Each row is one of 10 point defects in crystals that contain carbon. The columns hold the maximum gap near the Fermi level, distance to the site's neighbours and change in volume per atom. We calculated them in VASP with PBEsol.

```
crystal  crystal structure                                          defect  max. gap near the Fermi level (eV)  mean distance to neighbours (Å)  change in volume (%)
C                 I4_1/amd  3.12% B, −1% biaxial strain in the (001) plane                               3.670                           1.5785                  0.56
CO2               P4_12_12                                          25% Sb                               2.814                           2.0426                 31.03
CaC2                  C2/c                                           25% N                               1.415                           1.2230                 −5.66
SiSn3C4              P-43m                       P-doped, cell of 32 atoms                               1.170                           2.4127                  3.37
TiSiC2              P6_3mc                      Ta-doped, cell of 32 atoms                               1.090                           2.0318                  0.64
Si4GeC5               Imm2                                           25% B                               0.929                           1.7261                 −6.90
Mg3TeC               Pm-3m                      Se-doped, cell of 40 atoms                               0.810                           3.1095                 −0.95
Si4SnC5                R3m                      Ga-doped, cell of 40 atoms                               0.799                           1.9990                  0.78
HfSiC2                 R3m                      Al-doped, cell of 48 atoms                               0.700                           2.0658                  0.43
CsBC7                 Amm2                                         3.57% P                               0.395                           1.7013                  3.39
```

The largest maximum gap near the Fermi level belongs to C with 3.12% B (3.670 eV). The smallest maximum gap near the Fermi level belongs to CsBC7 with 3.57% P (0.395 eV). In this table, the distance to the site's neighbours and the maximum gap near the Fermi level show no clear relation. The distance to the site's neighbours of CO2 with 25% Sb is 2.0426 Å, that of Al-doped HfSiC2 is 2.0658 Å. These are close. Yet the maximum gap near the Fermi level is 2.814 eV for CO2 with 25% Sb and 0.700 eV for Al-doped HfSiC2.